The table lists the calculated volume per atom and net spin moment per atom of 6 crystals that contain sulfur, obtained at the PBEsol level with Quantum ESPRESSO. The column of mean atomic masses derived from the formulas, not from the calculations.

| crystal | structure | mean atomic mass (u) | volume per atom (Å³) | net moment per atom (μB) |
|---|---|---|---|---|
| CrAuS2 | R-3m | 78.3 | 18.28 | 0.000 |
| Ta2NbVS8 | Pmmm | 63.5 | 19.09 | 0.075 |
| FeCuRh4S8 | F-43m | 56.3 | 16.38 | 0.280 |
| ZnFe2S4 | spinel | 43.6 | 15.37 | 0.286 |
| Cr2AlCuS6 | R3 | 38.7 | 16.48 | 0.409 |
| Cr5Te5S3 | Cm | 76.5 | 21.51 | 1.082 |

Where the mean atomic mass was higher, the volume per atom was usually larger too. The tendency did not hold for CrAuS2 and Ta2NbVS8. Although CrAuS2 had the higher mean atomic mass, 78.3 u against 63.5 u, its volume per atom was smaller (18.28 Å³ against 19.09 Å³). It should be kept in mind that such calculations could not settle whether all of these crystals were makeable, as some existed only on paper.